**Computed values for films that contain germanium: ionisation energy and minimum direct gap**

This table covers 10 films that contain germanium. For each, the ionisation energy and minimum direct gap were computed with revPBE. GPAW 26.7.0 was used. Relaxation of the structures was done beforehand, with PBE.

| crystal | crystal structure | film | ionisation energy (eV) | minimum direct gap (eV) |
|---|---|---|---|---|
| Si2GeSn3(010) | Imm2 | 8.6 Å, H-capped | 4.1 | 0.29 |
| SiGeSn2(110) | C2/m | 18.3 Å, H-capped | 4.3 | 0.40 |
| Si4GeSn(100) | Imm2 | 8.1 Å, H-capped | 4.4 | 0.98 |
| Si3GeSn2C4(11-20) | P3m1 | 3.4 Å | 4.5 | 0.88 |
| Ge2TeS(010) | Cm | 8.1 Å | 4.8 | 1.24 |
| ZnGeN2(010) | Pna2_1 | 9.7 Å | 5.9 | 1.61 |
| GeSnO4(001) | P2_1/c | 7.7 Å | 6.9 | 1.13 |
| TiGeO4(010) | Cmmm | 16.3 Å | 7.5 | 1.09 |
| SiGeO4(100) | P-42_1m | 8.7 Å | 8.2 | 2.84 |
| GeO2(100) | Pbcn | 8.8 Å | 8.2 | 1.85 |

When the crystals are compared, a larger minimum direct gap is usually matched by a higher ionisation energy. Ge2TeS(010) is an exception. Its minimum direct gap is larger than that of TiGeO4(010) (1.24 eV against 1.09 eV). Yet its ionisation energy, 4.8 eV, is lower than that of TiGeO4(010), 7.5 eV. Averaged over the 4 crystals that contain oxygen, the ionisation energy is 7.7 eV. Averaged over the others, it is 4.7 eV.